Computed density of states near the Fermi level, work function and surface energy for a set of films with (10-10) faces

For 11 films with (10-10) faces, the density of states near the Fermi level, work function and surface energy were calculated with r2SCAN using GPAW. The results are given in the table below.

| crystal | crystal structure | film | DOS within 0.2 eV of the Fermi level (states/eV per atom) | work function (eV) | surface energy (J/m²) |
|---|---|---|---|---|---|
| NbS(10-10) | NiAs type | 11.3 Å | 0.58 | 4.06 | 0.84 |
| RhPb(10-10) | P6/mmm | 18.0 Å | 0.54 | 4.07 | 0.96 |
| YMgTl(10-10) | P-62m | 19.4 Å | 0.44 | 3.43 | 1.27 |
| TiMoN2(10-10) | P-3m1 | 7.4 Å | 0.57 | 4.28 | 2.17 |
| HfN(10-10) | NiAs type | 8.1 Å | 0.32 | 3.93 | 2.21 |
| Nb2Al3Ni(10-10) | P6_3/mmc | 13.3 Å | 0.51 | 4.10 | 2.24 |
| Ir(10-10) | hcp | 7.1 Å | 1.25 | 5.39 | 2.40 |
| Ti3Al2Mo(10-10) | P-3m1 | 11.6 Å | 0.65 | 3.98 | 2.41 |
| HfGaNi(10-10) | P-62m | 5.9 Å | 0.91 | 4.09 | 2.42 |
| NbN(10-10) | NiAs type | 12.8 Å | 0.34 | 3.65 | 2.46 |
| ZrTi2N3(10-10) | P-3m1 | 10.6 Å | 0.45 | 4.01 | 2.63 |

In this set of crystals, the work function varied without any apparent dependence on the surface energy. For the 4 crystals that contain nitrogen, the surface energy averaged 2.37 J/m². The other crystals averaged 1.79 J/m².

Although the surface energy of Ir(10-10) (2.40 J/m²) was close to that of HfGaNi(10-10) (2.42 J/m²), the work function differed markedly, at 5.39 eV against 4.09 eV. The surface energy ranged from 0.84 J/m² for NbS(10-10) to 2.63 J/m² for ZrTi2N3(10-10).